## Distance to the site's neighbours, maximum gap near the Fermi level and substitution energy of barium-doped crystals

Here you will find calculated values of the distance to the site's neighbours, maximum gap near the Fermi level and substitution energy for 10 barium-doped crystals. The calculations were done with PBEsol in GPAW 26.7.0.

\begin{tabular}{lrrrrr}
\hline
crystal & crystal structure & defect & mean distance to neighbours (Å) & max. gap near the Fermi level (eV) & substitution energy (eV) \\
\hline
K3LiGe4 & Pnma & Ba-doped, cell of 32 atoms & 3.8274 & 1.06 & -0.2 \\
Rb2SnBr6 & Fm-3m & Ba-doped, cell of 36 atoms & 3.5955 & 1.95 & -1.9 \\
KMgP & P4/nmm & Ba-doped, cell of 24 atoms & 3.5455 & 1.66 & 0.3 \\
SrB4S7 & Pmn2\_1 & Ba-doped, cell of 48 atoms & 3.2820 & 2.60 & -0.2 \\
Sr3CaSe4 & Pm-3m & Ba-doped, cell of 32 atoms & 3.1475 & 2.00 & 0.3 \\
K2NaCl3 & P-3m1 & Ba-doped, cell of 24 atoms & 3.0604 & 4.72 & 1.0 \\
CsKH2F4 & I422 & Ba-doped, cell of 32 atoms & 2.6971 & 6.24 & 0.6 \\
PbF2 & fluorite & Ba-doped, cell of 24 atoms & 2.6315 & 4.46 & -4.6 \\
Cs3RbF4 & Pm-3m & Ba-doped, cell of 32 atoms & 2.6121 & 4.94 & 0.3 \\
CaH2 & Pnma & Ba-doped, cell of 24 atoms & 2.5810 & 2.61 & 0.8 \\
\hline
\end{tabular}

There is a tendency, with some exceptions, for the distance to the site's neighbours to be smaller in crystals where the maximum gap near the Fermi level is larger. Not every pair follows the trend. Ba-doped CsKH2F4, whose maximum gap near the Fermi level is larger than that of Ba-doped CaH2 (6.24 eV versus 2.61 eV), has a distance to the site's neighbours of 2.6971 Å, which is larger than the 2.5810 Å found for Ba-doped CaH2.

The mean maximum gap near the Fermi level is 5.21 eV for the 3 crystals that contain fluorine and 2.37 eV for all the others. Ba-doped SrB4S7 and Ba-doped CaH2 are a useful pair to compare. Their maximum gap near the Fermi level is nearly equal, 2.60 eV and 2.61 eV, while the distance to the site's neighbours differs clearly, 3.2820 Å and 2.5810 Å.